The following table gives minimum direct gaps for 10 crystals of three elements. These are calculated values, obtained with Quantum ESPRESSO at the PBE+D3 level. Before these calculations, all structures had been relaxed using LDA. Mean atomic mass is included for reference. It is set by the formula and is not a calculated quantity.

| crystal | mean atomic mass (u) | minimum direct gap (eV) |
|---|---|---|
| In3AsP2 (P3m1) | 80.2 | 0.4 |
| Al2InSb3 (P3m1) | 89.0 | 0.8 |
| Al2InAs3 (P3m1) | 65.6 | 1.0 |
| SrSnS2 (P2_1/c) | 67.6 | 1.2 |
| Mg3Zn5O8 (Pm) | 33.0 | 1.7 |
| BaSnS2 (P2_1/c) | 80.0 | 1.8 |
| Al2InP3 (P3m1) | 43.6 | 2.0 |
| SiGe5N8 (Pm) | 35.9 | 2.7 |
| AlB5N6 (Cm) | 13.8 | 5.6 |
| Si2CO6 (C2) | 18.2 | 6.7 |

The minimum direct gap ranges from 0.4 eV for In3AsP2 to 6.7 eV for Si2CO6. On the whole, crystals with a larger minimum direct gap have a lower mean atomic mass. Compare BaSnS2 with Al2InAs3: minimum direct gap 1.8 eV against 1.0 eV, mean atomic mass 80.0 u against 65.6 u. Here the larger minimum direct gap comes with a higher mean atomic mass, contrary to the tendency. Al2InP3 and Mg3Zn5O8 are a further exception: Al2InP3 has the larger minimum direct gap (2.0 eV against 1.7 eV), yet its mean atomic mass, at 43.6 u, is higher than that of Mg3Zn5O8 at 33.0 u. Averaged over the 4 crystals that contain indium, the minimum direct gap is 1.1 eV. For the others the mean is 3.3 eV.